# Volume per atom and density of states near the Fermi level of crystals of space group P-4m2

We ran PBEsol calculations in GPAW for 10 crystals of space group P-4m2. The table shows the resulting volume per atom and density of states near the Fermi level.

| crystal | volume per atom (Å³) | DOS within 0.2 eV of the Fermi level (states/eV per atom) |
|---|---|---|
| SiGe2Pb | 25.87 | 0.09 |
| ZrTiSe4 | 21.94 | 0.13 |
| LaNbSe4 | 24.96 | 0.29 |
| B2SbN | 11.72 | 0.35 |
| Ti2MnAl2FePd2 | 13.43 | 0.43 |
| NbW7 | 16.12 | 0.44 |
| NiPd2PtSi2 | 14.52 | 0.51 |
| TiCo3Ir3Mo | 12.75 | 0.68 |
| HfWS4 | 18.00 | 0.70 |
| VGe2Sn | 25.32 | 0.73 |

The density of states near the Fermi level does not tell you much about the volume per atom here. We see no clear trend. The density of states near the Fermi level spans from 0.09 states/eV per atom for SiGe2Pb to 0.73 states/eV per atom for VGe2Sn.